## The band gap and effective electron mass of crystals of space group P6_3mc

For 10 crystals of space group P6_3mc, the band gap and effective electron mass were computed with LDA in SIESTA, and the results appear in the table. The atomic positions and cells came from an earlier relaxation with PBEsol. Unlike the other columns, the mean atomic mass required no calculation beyond the formula.

| crystal | mean atomic mass (u) | band gap (eV) | electron mass (mₑ) |
|---|---|---|---|
| TiCO4 | 20.6 | 3.51 | 2.683 |
| Si2PbC3 | 49.9 | 0.41 | 0.593 |
| Al2BN3 | 17.8 | 4.28 | 0.507 |
| Sc2BN3 | 23.8 | 2.35 | 0.418 |
| NaTlO | 81.1 | 0.82 | 0.251 |
| Zn3PbTe4 | 114.2 | 0.33 | 0.155 |
| In2BN3 | 47.1 | 0.56 | 0.108 |
| MgZn3Te4 | 91.4 | 1.46 | 0.105 |
| Zn3CdTe4 | 102.4 | 1.09 | 0.076 |
| Zn3HgTe4 | 113.4 | 0.74 | 0.056 |

At one end of the range was Al2BN3, with a band gap of 4.28 eV. At the other was Zn3PbTe4, with 0.33 eV. The band gap and the mean atomic mass tended to move in opposite directions in this table. The tendency did not hold for MgZn3Te4 and In2BN3. Although MgZn3Te4 had the larger band gap, 1.46 eV against 0.56 eV, its mean atomic mass was higher (91.4 u against 47.1 u). Averaged over the 3 crystals that contain boron, the band gap came to 2.40 eV. For the others it was 1.19 eV.